The table lists the elastic constant C44 and Debye temperature of 16 crystals that contain phosphorus, which we calculate with PET-OMAD-S in UPET.

```
crystal            C44 (GPa)  elastic Debye temperature (K)
Al3Ga3Sb5P (P3m1)      24.35                          264.6
GaIn5P6 (P31m)         27.19                          296.6
V2WP3 (P-62c)         207.72                          569.9
K3P (P6_3/mmc)          5.19                          194.8
Na2InAgP2 (P-4m2)      17.21                          247.3
AlGaInP3 (P3m1)        31.29                          365.7
GaInAsP3 (P3m1)        29.39                          266.8
Ga4PN3 (P-43m)        102.00                          528.0
Ga5As2PN2 (R3m)        39.71                          352.6
Al6AsPN4 (P3m1)        29.77                          474.5
Lu3ZrP4 (Pm-3m)        26.93                          299.1
Al3Sb2P (P3m1)         26.16                          312.4
Ga3As2P (P3m1)         33.54                          330.7
YMg2PC (P4mm)          53.00                          489.9
HfMoPC (P3m1)         139.76                          486.6
TiCdP2 (R3m)            9.26                          224.5
```

At 207.72 GPa, the elastic constant C44 of V2WP3 exceeds that of every other crystal here, and at 5.19 GPa, the elastic constant C44 of K3P falls below all the rest. A higher elastic constant C44 tends to go with a higher Debye temperature in this set. GaInAsP3 and Al3Sb2P run against this tendency: GaInAsP3 has the higher elastic constant C44 of the two (29.39 GPa against 26.16 GPa), yet its Debye temperature, 266.8 K, is lower than that of Al3Sb2P, 312.4 K.